**Calculated effective hole masses for crystals that contain tellurium**

For 8 crystals that contain tellurium, we calculated the effective hole masses with LDA, using Quantum ESPRESSO. The results are collected in the following table. The structures used here come from an earlier relaxation with PBE. The column with the mean atomic mass needs no calculation, since the formula alone determines it.

```
crystal     structure  hole mass (mₑ)  mean atomic mass (u)
Cs2TeCl6        Fm-3m            2.55                 67.35
Zn4TeSe3        P-43m            0.16                 78.25
Ge5Te3SeS          Cm            0.25                 85.70
CaMgTe4        P2_1/c            0.53                 95.80
MgZn2CdTe4         Cm            0.18                 97.23
BaMgTe4        P2_1/c            0.42                112.01
ZnPbTeSe          R3m            0.55                119.79
Pb5Te2S3        I-4m2            0.55                138.74
```

Of all crystals here, Zn4TeSe3 comes out with the smallest effective hole mass, 0.16 mₑ. At the other end is Cs2TeCl6, with 2.55 mₑ. The mean atomic mass does not follow the effective hole mass in any clear way in this set.